### Band gap and mean nearest-neighbour distance across a set of sheets that contain thallium

The table lists the band gap and mean nearest-neighbour distance of 11 sheets that contain thallium, all calculated with rev-vdW-DF2 in VASP 6.6.1.

```json
[
  {"crystal": "TlF", "form": "2 layers", "band gap (eV)": 3.23, "mean nearest-neighbour distance (Å)": 2.468},
  {"crystal": "TlI", "form": "2 layers", "band gap (eV)": 2.29, "mean nearest-neighbour distance (Å)": 3.309},
  {"crystal": "Ti2Tl2AsPSe10", "form": "single layer", "band gap (eV)": 0.92, "mean nearest-neighbour distance (Å)": 2.439},
  {"crystal": "LuTlPI", "form": "3 layers", "band gap (eV)": 0.71, "mean nearest-neighbour distance (Å)": 2.862},
  {"crystal": "GaTlTeSe", "form": "3 layers", "band gap (eV)": 0.00, "mean nearest-neighbour distance (Å)": 2.692},
  {"crystal": "TlAuI4", "form": "single layer", "band gap (eV)": 0.70, "mean nearest-neighbour distance (Å)": 2.817},
  {"crystal": "Tl2O", "form": "2 layers", "band gap (eV)": 0.90, "mean nearest-neighbour distance (Å)": 2.551},
  {"crystal": "Tl4O3", "form": "single layer", "band gap (eV)": 1.13, "mean nearest-neighbour distance (Å)": 2.375},
  {"crystal": "Tl2ICl", "form": "3 layers", "band gap (eV)": 1.36, "mean nearest-neighbour distance (Å)": 3.138},
  {"crystal": "Tl3As5O9", "form": "single layer", "band gap (eV)": 2.00, "mean nearest-neighbour distance (Å)": 1.924},
  {"crystal": "AlTlBr4", "form": "2 layers", "band gap (eV)": 2.59, "mean nearest-neighbour distance (Å)": 2.627}
]
```

The band gap ranges from 0.00 eV for GaTlTeSe to 3.23 eV for TlF. In this table, the band gap and the mean nearest-neighbour distance show no clear relation.